The table below lists the density of states near the Fermi level, surface energy and work function of 14 films with (101) faces. All values were calculated with PBEsol in the unnamed code.

```
crystal        crystal structure    film  DOS within 0.2 eV of the Fermi level (states/eV per atom)  surface energy (J/m²)  work function (eV)
Sc2Sb(101)                P4/nmm   3.7 Å                                                        2.3                   1.54                 2.6
Th2Cu(101)                I4/mcm  11.1 Å                                                        1.3                   1.43                 3.3
Zr2Fe(101)                I4/mcm   8.3 Å                                                        1.3                   2.02                 3.8
Sc3AlCu2(101)             P4/mmm   9.2 Å                                                        1.2                   1.78                 3.6
Th2Ga(101)                I4/mcm   9.1 Å                                                        1.2                   1.38                 3.3
Ti2Co(101)                I4/mmm  11.3 Å                                                        1.1                   2.44                 3.2
Ni4Mo(101)                  I4/m  11.9 Å                                                        1.0                   3.11                 4.8
Th3Ge2(101)               P4/mbm   7.3 Å                                                        0.9                   1.63                 3.3
Hf3Si2(101)               P4/mbm   8.0 Å                                                        0.8                   2.56                 3.8
NbNiGe2(101)              P4/nmm  10.1 Å                                                        0.8                   1.95                 4.8
CoSn2(101)                I4/mcm  10.2 Å                                                        0.7                   0.94                 4.4
W2B(101)                  I4/mcm   3.6 Å                                                        0.7                   3.57                 4.2
Ti2MoGe2(101)             P4/mbm  12.3 Å                                                        0.7                   2.30                 4.0
Al3CuRu2(101)             P4/mmm  11.4 Å                                                        0.5                   2.71                 4.0
```

On average, the work function is 3.3 eV for the 3 crystals that contain thorium and 3.9 eV for all the others. As a rule, crystals with a larger work function have a lower density of states near the Fermi level, though the rule does not hold in every case. Ni4Mo(101) does not follow this pattern. Its work function of 4.8 eV is larger than the 4.0 eV of Ti2MoGe2(101), yet its density of states near the Fermi level, 1.0 states/eV per atom, is higher than that of Ti2MoGe2(101) (0.7 states/eV per atom).